**Computed density of states near the Fermi level and Fermi velocity for a set of crystals of space group R3m**

We calculated the density of states near the Fermi level and Fermi velocity of 7 crystals of space group R3m with rVV10, using VASP, and collect the results in the table below. All calculations were performed on structures that had previously been relaxed with PBEsol. The mean atomic mass is included for reference and is fixed by the formula, independent of the calculations.

```
crystal	DOS within 0.2 eV of the Fermi level (states/eV per atom)	mean atomic mass (u)	mean Fermi velocity (×10⁵ m/s)
GaAuTeSe	0.20	118.3	4.0
TaNbCN	0.29	75.0	7.9
ZrTaCN	0.30	74.5	7.6
TaWCN	0.31	97.7	6.8
TaMoCN	0.35	75.7	5.7
TaVCN	0.43	64.5	4.6
TiWPC	0.52	68.7	3.9
```

The highest density of states near the Fermi level in the table belongs to TiWPC (0.52 states/eV per atom) and the lowest density of states near the Fermi level to GaAuTeSe (0.20 states/eV per atom). In general, the density of states near the Fermi level decreases as the mean atomic mass increases, so that a higher mean atomic mass mostly goes with a lower density of states near the Fermi level. This trend is not without exceptions. TaWCN has a higher mean atomic mass than TaNbCN (97.7 u against 75.0 u), yet its density of states near the Fermi level is higher (0.31 states/eV per atom against 0.29 states/eV per atom).